## Worked example: densities of states near the Fermi level of crystals that contain calcium

For this exercise we calculated the densities of states near the Fermi level of 10 crystals that contain calcium with PBE, using FLEUR MaX-R8.1, and collected the results in the table. Each crystal structure was first relaxed with r2SCAN, and the calculations started from these geometries. Unlike the other values, the mean atomic mass needs no calculation beyond the formula.

\begin{tabular}{lrrr}
\hline
crystal & structure & mean atomic mass (u) & DOS within 0.2 eV of the Fermi level (states/eV per atom) \\
\hline
Ca2TiNbO6 & P4/mmm & 31.7 & 0.194 \\
CaBe2Ge2 & P4/nmm & 40.7 & 0.135 \\
Ca4AlBi & P4mm & 66.0 & 0.730 \\
CaAgGe & P-62m & 73.5 & 0.515 \\
CaAg & Cmcm & 74.0 & 0.588 \\
CaIn & CsCl type & 77.4 & 0.493 \\
Ca4SnBi & P4mm & 81.3 & 0.751 \\
CaZn2Sb2 & P-3m1 & 82.9 & 0.037 \\
CaPd2 & cubic Laves & 84.3 & 0.567 \\
CaPb2 & P6\_3/mmc & 151.5 & 0.422 \\
\hline
\end{tabular}

Knowing the mean atomic mass of a crystal here tells us little about its density of states near the Fermi level. Compare CaZn2Sb2 and CaPd2. The mean atomic mass hardly differs (82.9 u against 84.3 u), while the density of states near the Fermi level differs clearly (0.037 states/eV per atom against 0.567 states/eV per atom). Of the crystals in the table, Ca4SnBi has the highest density of states near the Fermi level, 0.751 states/eV per atom, and CaZn2Sb2 has the lowest, 0.037 states/eV per atom.